For 14 crystals that contain mercury, the table gives the band gap on the k-point mesh, net spin moment per atom and volume per atom as calculated with PBE+U in VASP. Zero stands for any gap under 0.1 eV. The mean atomic mass requires no calculation of the crystal. It follows from the formula alone.

```
crystal,structure,gap on the k-point mesh (eV),net moment per atom (μB),volume per atom (Å³),mean atomic mass (u)
V2HgP4O14,P-1,1.40,0.19,13.1,31.0
CrHgO2,Pnma,0.00,0.00,14.4,71.1
Ni2HgAs2O8,Fddd,1.22,0.00,13.4,45.8
V3CrHgO10,C2/m,0.26,0.13,13.9,37.7
Gd3Ga8Au2Hg,Immm,0.00,1.56,20.1,116.0
Ba3MnHgO6,R-3c,1.81,0.00,16.3,69.4
Ba3CrHgO6,C2/c,0.97,0.18,16.4,69.1
V3CoHgO10,C2/m,0.64,0.27,16.0,38.2
K2NiHgF6,Fm-3m,1.98,0.00,16.2,45.1
CrHgO3,P4/mbm,0.00,0.40,11.6,60.1
Mn2HgF6,P4_2/mnm,1.50,0.00,14.9,47.2
CaEuHg,Pnma,0.00,2.56,34.4,130.9
Ni2HgO4,spinel,0.00,0.29,11.8,54.6
EuHg2P4,Fddd,0.00,1.03,23.7,96.7
```

The mean net spin moment per atom is 0.16 μB for the 9 crystals that contain oxygen and 1.03 μB for the others. Crystals with a larger net spin moment per atom tend to have a smaller band gap on the k-point mesh, though not without exception. Compare V2HgP4O14 and CrHgO2: the first has the larger net spin moment per atom, 0.19 μB against 0.00 μB, but its band gap on the k-point mesh is larger, 1.40 eV against 0.00 eV.